**Electronic permittivity, birefringence and band gap for crystals that contain sodium: calculated values**

Below, the electronic permittivity, birefringence and band gap are listed for 7 crystals that contain sodium. These values were obtained from calculations with PBEsol in VASP 6.6.1.

\begin{tabular}{lrrrr}
\hline
crystal & structure & electronic relative permittivity & birefringence, extraordinary less ordinary index & band gap (eV) \\
\hline
Na2MgC2O6 & R-3 & 2.522 & -0.1646 & 4.4 \\
Na7LiO4 & P-43m & 3.191 & 0.0000 & 2.1 \\
KNaPdH4 & I-4m2 & 3.217 & -0.0470 & 2.3 \\
Na2MgS2 & P-4m2 & 3.481 & -0.0990 & 2.7 \\
NaAgCl2 & R-3m & 3.572 & -0.0800 & 2.4 \\
BaNa2S2 & P-3m1 & 4.175 & -0.0568 & 3.0 \\
Na2TaNbO6 & R3 & 5.411 & -0.0198 & 2.6 \\
\hline
\end{tabular}

The birefringence and the band gap broadly run in opposite directions: the crystals with a higher birefringence mostly have a smaller band gap. Against this tendency, BaNa2S2 has a higher birefringence than Na2MgS2 (-0.0568 against -0.0990) and still a larger band gap (3.0 eV against 2.7 eV). Of all crystals listed, Na2MgC2O6 has the largest band gap, at 4.4 eV, and Na7LiO4 the smallest, at 2.1 eV. As is usual for PBEsol, the calculated band gaps are expected to be smaller than measured ones.